For 14 crystals of space group C2/m, we calculated the Debye temperature, shear modulus and Poisson's ratio with EAM, using LAMMPS. The results are given below. The mean atomic mass is not a calculated result but follows directly from the chemical formula.

```json
[
  {"crystal": "Al7Ni", "elastic Debye temperature (K)": 420.6, "mean atomic mass (u)": 31, "shear modulus (GPa)": 32.9, "Poisson's ratio": 0.33},
  {"crystal": "TaPt5", "elastic Debye temperature (K)": 176.0, "mean atomic mass (u)": 193, "shear modulus (GPa)": 34.7, "Poisson's ratio": 0.43},
  {"crystal": "AgAuPd2", "elastic Debye temperature (K)": 226.8, "mean atomic mass (u)": 129, "shear modulus (GPa)": 38.9, "Poisson's ratio": 0.39},
  {"crystal": "FeNi4Pd2", "elastic Debye temperature (K)": 315.1, "mean atomic mass (u)": 72, "shear modulus (GPa)": 45.7, "Poisson's ratio": 0.36},
  {"crystal": "FeCo2Pd2", "elastic Debye temperature (K)": 320.8, "mean atomic mass (u)": 77, "shear modulus (GPa)": 50.0, "Poisson's ratio": 0.37},
  {"crystal": "NiCu6", "elastic Debye temperature (K)": 360.2, "mean atomic mass (u)": 63, "shear modulus (GPa)": 53.4, "Poisson's ratio": 0.34},
  {"crystal": "Co3Pt2", "elastic Debye temperature (K)": 284.2, "mean atomic mass (u)": 113, "shear modulus (GPa)": 58.1, "Poisson's ratio": 0.38},
  {"crystal": "Co3Cu", "elastic Debye temperature (K)": 394.5, "mean atomic mass (u)": 60, "shear modulus (GPa)": 62.0, "Poisson's ratio": 0.33},
  {"crystal": "Ni4Pd", "elastic Debye temperature (K)": 373.0, "mean atomic mass (u)": 68, "shear modulus (GPa)": 62.2, "Poisson's ratio": 0.33},
  {"crystal": "Ta3AlCo8", "elastic Debye temperature (K)": 340.1, "mean atomic mass (u)": 87, "shear modulus (GPa)": 63.7, "Poisson's ratio": 0.36},
  {"crystal": "Co3NiCu2", "elastic Debye temperature (K)": 407.4, "mean atomic mass (u)": 60, "shear modulus (GPa)": 66.8, "Poisson's ratio": 0.32},
  {"crystal": "Co2PdPt", "elastic Debye temperature (K)": 318.7, "mean atomic mass (u)": 105, "shear modulus (GPa)": 66.8, "Poisson's ratio": 0.36},
  {"crystal": "Ta4Co7Ni", "elastic Debye temperature (K)": 335.0, "mean atomic mass (u)": 100, "shear modulus (GPa)": 70.8, "Poisson's ratio": 0.33},
  {"crystal": "Ti2CuMo9", "elastic Debye temperature (K)": 440.1, "mean atomic mass (u)": 85, "shear modulus (GPa)": 99.3, "Poisson's ratio": 0.28}
]
```

A higher Poisson's ratio is, in most cases, accompanied by a lower Debye temperature. Compared with FeNi4Pd2, FeCo2Pd2 has a higher Poisson's ratio (0.37 against 0.36) but a higher Debye temperature (320.8 K against 315.1 K), contrary to the trend.

A second exception is found for NiCu6 and Ta4Co7Ni. NiCu6 has the higher Poisson's ratio of the two (0.34 against 0.33), yet its Debye temperature is higher than that of Ta4Co7Ni (360.2 K against 335.0 K). The 3 crystals that contain platinum have a mean Debye temperature of 259.6 K, compared with 357.6 K for the others. Ti2CuMo9 has the highest Debye temperature in the table, and TaPt5 has the lowest Debye temperature.